# Calculated width of the top valence band and shortest interatomic distance across crystals with the zinc-blende structure

We compute the width of the top valence band and shortest interatomic distance of 14 crystals with the zinc-blende structure with PBEsol, using the unnamed plane-wave code, and collect the results in the table. The formula alone fixes the mean atomic mass, so the calculations do not affect it.

| crystal | top valence band width (eV) | mean atomic mass (u) | shortest distance (Å) |
|---|---|---|---|
| BN | 6.64 | 12.41 | 1.56 |
| LiF | 0.80 | 12.97 | 1.87 |
| KCl | 0.05 | 37.27 | 3.01 |
| CdSe | 2.25 | 95.69 | 2.63 |
| AlP | 2.84 | 28.98 | 2.37 |
| BeSe | 3.37 | 43.99 | 2.22 |
| CdS | 2.24 | 72.23 | 2.52 |
| BeTe | 3.30 | 68.31 | 2.43 |
| MgTe | 1.49 | 75.95 | 2.79 |
| ZnS | 2.86 | 48.72 | 2.32 |
| BP | 5.60 | 20.89 | 1.96 |
| ScAs | 0.49 | 59.94 | 2.62 |
| LaN | 2.08 | 76.46 | 2.40 |
| BAs | 5.27 | 42.87 | 2.06 |

The table places KCl at the top in shortest interatomic distance, with 3.01 Å, and BN at the bottom, with 1.56 Å. A higher mean atomic mass tends to go with a larger shortest interatomic distance in this set. LaN and KCl run against this tendency: LaN has the higher mean atomic mass of the two (76.46 u against 37.27 u), yet its shortest interatomic distance, 2.40 Å, is smaller than that of KCl, 3.01 Å. Splitting the table, we find a mean shortest interatomic distance of 1.86 Å for the 3 crystals that contain boron and of 2.47 Å for all others.